The table holds the density, volume per atom and formation energy of 16 crystals of space group Pm. All values are my own calculations with PET-OMat-S, run in UPET 0.3.1.

| crystal | density (g/cm³) | volume per atom (Å³) | formation energy (eV/atom) |
|---|---|---|---|
| TiCo4Ni3Si4 | 6.99 | 11.32 | -0.480 |
| ZrHf3Nb2C3N3 | 10.37 | 11.88 | -1.278 |
| Ni4SiGe3 | 7.52 | 13.26 | -0.330 |
| YScGa2N4 | 4.90 | 13.95 | -0.998 |
| ZrNb2IrSi4 | 7.69 | 15.70 | -0.549 |
| Co2Sb2PS | 6.92 | 16.98 | -0.309 |
| Zn3Pt3Sn2 | 11.93 | 17.73 | -0.375 |
| Si3Sn5C4 | 5.34 | 18.82 | 0.588 |
| MgZn3SeS3 | 3.78 | 21.75 | -0.926 |
| Al2In2AsP3 | 3.87 | 24.19 | -0.372 |
| ScAlGa4In2As8 | 4.73 | 25.89 | -0.353 |
| AlGaIn8As8P2 | 5.01 | 27.79 | -0.250 |
| Al3Ga4InSb8 | 4.87 | 30.88 | -0.131 |
| ScGeSnSb3Te8 | 5.95 | 32.35 | -0.158 |
| AlIn3Sb3As | 5.11 | 32.96 | -0.130 |
| In8Sb5As3 | 5.37 | 33.84 | -0.146 |

As a rule, a higher formation energy goes with a larger volume per atom in this table. An exception I find is Ni4SiGe3, whose formation energy (-0.330 eV/atom) is higher than that of MgZn3SeS3 (-0.926 eV/atom) while its volume per atom (13.26 Å³) is smaller than that of MgZn3SeS3 (21.75 Å³).

For the 6 entries that contain indium, the mean volume per atom comes to 29.26 Å³, compared with 17.37 Å³ for all others. The largest volume per atom here belongs to In8Sb5As3, at 33.84 Å³. At the other end is TiCo4Ni3Si4, with 11.32 Å³. I cannot tell from these calculations whether every one of these crystals can be made. Some are known only on paper.